**Mean nearest-neighbour distance, work function, maximum atomic spin moment and surface energy of films that contain antimony: calculated values**

Calculations with PBEsol in VASP 6.6.1 gave the mean nearest-neighbour distance, work function, maximum atomic spin moment and surface energy shown below for 7 films that contain antimony.

```
crystal         crystal structure    film  mean nearest-neighbour distance (Å)  work function (eV)  max. spin moment of an atom (μB)  surface energy (J/m²)
MnSiSb2(11-20)               P3m1   6.0 Å                                2.573               4.794                              3.78                  0.409
CeCuSb2(100)               P4/nmm   8.7 Å                                2.791               3.911                              0.76                  1.040
CeAgSb2(100)               P4/nmm   8.7 Å                                2.924               4.015                              0.79                  1.093
MnNi2Sb(110)              Heusler   8.4 Å                                2.497               4.464                              3.84                  1.169
CrSb(10-10)             NiAs type   6.8 Å                                2.675               4.838                              2.96                  1.194
InCo2Sb(100)                 P2_1  14.8 Å                                2.498               4.209                              1.01                  1.392
FeSb(10-10)             NiAs type   6.8 Å                                2.491               4.635                              1.71                  1.446
```

Of all entries, MnNi2Sb(110) has the largest maximum atomic spin moment (3.84 μB). The smallest belongs to CeCuSb2(100) (0.76 μB). Sorting by work function shows a tendency: a larger work function is usually paired with a larger maximum atomic spin moment. Compare CrSb(10-10) and MnNi2Sb(110). The work function is 4.838 eV for CrSb(10-10) and 4.464 eV for MnNi2Sb(110), and the maximum atomic spin moment is 2.96 μB for CrSb(10-10) and 3.84 μB for MnNi2Sb(110). The crystal with the larger work function thus has the smaller maximum atomic spin moment, against the tendency.